Maximum gap near the Fermi level and maximum atomic spin moment of point defects in crystals that contain oxygen

The unnamed code was used with r2SCAN for all entries. The table holds maximum gap near the Fermi level and maximum atomic spin moment. It covers 11 point defects in crystals that contain oxygen. A separate method was used for the structures. They were relaxed with PBEsol first.

| crystal | crystal structure | defect | max. gap near the Fermi level (eV) | max. spin moment of an atom (μB) |
|---|---|---|---|---|
| Si3CO8 | C2 | In-doped, cell of 48 atoms | 5.2 | 0.191 |
| ScZnAlO4 | R3m | Zn vacancy, cell of 27 atoms | 4.0 | 0.447 |
| Al4SnO8 | C2/m | Al vacancy (4-fold site), cell of 25 atoms | 3.4 | 0.568 |
| LuGaO3 | C2/m | Lu vacancy, cell of 29 atoms | 3.0 | 0.555 |
| CsNbWO6 | Imma | W vacancy, cell of 35 atoms | 2.2 | 0.698 |
| Lu2NbVO8 | I-4 | Eu-doped, cell of 24 atoms | 2.1 | 5.941 |
| Mg3TeO6 | R-3 | N-doped, cell of 40 atoms | 1.8 | 0.619 |
| ZrHfTi2O8 | C222 | Ti vacancy, cell of 35 atoms | 1.6 | 0.561 |
| K2TaSbO6 | Fm-3m | close pair of N dopants, cell of 40 atoms | 1.3 | 0.706 |
| GaCuW2O8 | P2 | Cu-on-W antisite (6-fold site), cell of 24 atoms | 1.2 | 0.967 |
| BaMnO3 | cubic perovskite | O interstitial, cell of 41 atoms | 0.5 | 2.366 |

There is an inverse trend here. Where the maximum atomic spin moment is larger, the maximum gap near the Fermi level is mostly smaller. Not every pair fits. The W vacancy in CsNbWO6 has the larger maximum atomic spin moment, 0.698 μB compared with 0.561 μB for the Ti vacancy in ZrHfTi2O8. Its maximum gap near the Fermi level, 2.2 eV, is larger than the 1.6 eV of the Ti vacancy in ZrHfTi2O8. Eu-doped Lu2NbVO8 and K2TaSbO6 (close pair of N dopants) break the tendency too. Eu-doped Lu2NbVO8 has the larger maximum atomic spin moment, with 5.941 μB against 0.706 μB. Yet its maximum gap near the Fermi level is larger. It is 2.1 eV, against 1.3 eV for K2TaSbO6 (close pair of N dopants). The top value of the maximum atomic spin moment belongs to Eu-doped Lu2NbVO8: 5.941 μB. The bottom value belongs to In-doped Si3CO8: 0.191 μB.